We calculated the density and lattice parameter c for 8 crystals of space group P-3m1 that contain nitrogen with r2SCAN+D3(BJ) in the unnamed plane-wave code. The results are given in the table.

| crystal | density (g/cm³) | c (Å) |
|---|---|---|
| Zr3CN2 | 7.07 | 7.977 |
| Hf3CN2 | 13.49 | 7.869 |
| Sc2InN3 | 5.86 | 7.790 |
| Sc2VN3 | 4.99 | 7.503 |
| Ti3CN2 | 5.31 | 7.352 |
| ZrMoN2 | 8.15 | 5.807 |
| WMoN2 | 12.89 | 5.721 |
| MgZn2N2 | 5.69 | 5.683 |

Comparing the columns for density and lattice parameter c revealed no clear tendency in either direction.